**Table of electronic permittivity, band gap and formation energy for crystals of space group Cmmm**

This table covers 6 crystals of space group Cmmm. Their electronic permittivity, band gap and formation energy were obtained from calculations with PBE+D3(BJ) in VASP 6.6.1. Mean atomic masses in the table follow from the formulas and are not outputs of the calculations. Band gaps calculated with PBE+D3(BJ) are usually smaller than measured values.

```
crystal     electronic relative permittivity  band gap (eV)  formation energy (eV/atom)  mean atomic mass (u)
LiInBr4                                  4.4            1.5                     -1.2539                    74
LiBiBr2Cl2                               4.4            2.6                     -1.2796                    74
NaI                                      3.6            2.5                     -1.3975                    75
LiAlBr4                                  3.9            2.4                     -1.4069                    59
LiScBr4                                  4.2            2.1                     -1.8542                    62
TiSnF8                                   2.6            3.6                     -2.8260                    32
```

The electronic permittivity and the formation energy tend to rise together in this table. LiScBr4 has a higher electronic permittivity than NaI (4.2 against 3.6), yet its formation energy is lower, at -1.8542 eV/atom against -1.3975 eV/atom.